# Crystals with the zinc-blende structure: elastic constant C12 and mean nearest-neighbour distance

Calculations with PET-MAD-S 1.6 in UPET gave the elastic constant C12 and mean nearest-neighbour distance of the 8 crystals with the zinc-blende structure listed here.

\begin{tabular}{lrr}
\hline
crystal & C12 (GPa) & mean nearest-neighbour distance (Å) \\
\hline
ZnTe & 37 & 2.6458 \\
MgSe & 40 & 2.5786 \\
CuBr & 49 & 2.4455 \\
HgS & 50 & 2.5706 \\
CdS & 56 & 2.5447 \\
CuTe & 57 & 2.5297 \\
CuCl & 57 & 2.3160 \\
AgS & 67 & 2.4454 \\
\hline
\end{tabular}

ZnTe showed the largest mean nearest-neighbour distance in the table (2.6458 Å), while the smallest mean nearest-neighbour distance, 2.3160 Å, was found for CuCl. Crystals with a higher elastic constant C12 tended to have a smaller mean nearest-neighbour distance. Not every crystal followed this tendency. CdS, with an elastic constant C12 of 56 GPa, had a higher elastic constant C12 than CuBr (49 GPa), yet its mean nearest-neighbour distance of 2.5447 Å was larger than the 2.4455 Å of CuBr.